### Films with (11-20) faces and their electron affinity, minimum direct gap and ionisation energy

Below you'll find 13 films with (11-20) faces with their electron affinity, minimum direct gap and ionisation energy. These are calculated values. The method was PBE, run in VASP 6.6.1. I took structures that had already been relaxed with PBEsol.

| crystal | crystal structure | film | electron affinity (eV) | minimum direct gap (eV) | ionisation energy (eV) |
|---|---|---|---|---|---|
| In2PN(11-20) | R3m | 7.6 Å | 4.5 | 0.7 | 5.13 |
| MgCd4Te2Se3(11-20) | R3m | 8.8 Å | 4.0 | 1.6 | 5.57 |
| GaInSb2(11-20) | P3m1 | 11.1 Å | 3.8 | 0.8 | 4.62 |
| AlH3(11-20) | R-3c | 4.4 Å | 3.3 | 3.2 | 6.43 |
| ZnSiN2(11-20) | R-3m | 5.6 Å | 4.2 | 1.1 | 5.27 |
| SiC(11-20) | wurtzite | 9.2 Å, H-capped | 2.2 | 2.8 | 5.09 |
| NaNbO3(11-20) | R3c | 8.2 Å | 4.2 | 2.9 | 7.07 |
| SiGeSn2(11-20) | R3m | 4.3 Å, H-capped | 3.2 | 2.0 | 4.91 |
| LiTaO3(11-20) | R3c | 10.3 Å | 3.3 | 3.5 | 6.79 |
| GaAs(11-20) | wurtzite | 12.0 Å | 3.9 | 1.2 | 5.00 |
| Ge(11-20) | P6_3/mmc | 12.0 Å, H-capped | 3.5 | 1.0 | 4.36 |
| Mg2Zn2CdS5(11-20) | R3m | 3.9 Å | 3.5 | 2.6 | 6.11 |
| HgTe(11-20) | wurtzite | 11.5 Å | 4.3 | 0.6 | 4.92 |

- Crystals with a larger minimum direct gap mostly have a higher ionisation energy as well. It is a tendency, not a strict rule.
- SiGeSn2(11-20) and In2PN(11-20) go against this. SiGeSn2(11-20) has the larger minimum direct gap, 2.0 eV against 0.7 eV. Yet its ionisation energy is lower, 4.91 eV against 5.13 eV.
- LiTaO3(11-20) comes out with the largest minimum direct gap, 3.5 eV. At the other end is HgTe(11-20), with 0.6 eV.